The mean nearest-neighbour distance, transverse speed of sound and bulk modulus given here for 8 crystals that contain barium are computed values. They come from MACE-MPA-0 calculations carried out with MACE.

```
crystal        structure  mean nearest-neighbour distance (Å)  transverse speed of sound (km/s)  bulk modulus (GPa)
Ba2WTeO8             I-4                                1.993                             2.095                  58
BaCaTi2O6           P4mm                                2.038                             3.195                  81
Ba2ScTaO6           Amm2                                2.170                             3.375                 125
Ba2Zr4SnPbO12       Amm2                                2.193                             3.005                 129
Ba2TaSnO6           R-3m                                2.223                             2.753                  82
Ba3Zr2HfO9         P-3m1                                2.287                             3.656                 153
BaCuGe3             Fmm2                                2.737                             1.935                  56
Ba3EuO4            Pm-3m                                2.749                             2.500                  70
```

The transverse speed of sound generally increases with the bulk modulus. This holds for most, though not necessarily all, of the crystals. An example against the trend is Ba2Zr4SnPbO12. Its bulk modulus of 129 GPa exceeds the 81 GPa of BaCaTi2O6. Its transverse speed of sound of 3.005 km/s is nonetheless lower than that of BaCaTi2O6, which is 3.195 km/s. The transverse speed of sound of Ba3Zr2HfO9 is the highest in this set, at 3.656 km/s. At the other end, BaCuGe3 has a transverse speed of sound of 1.935 km/s.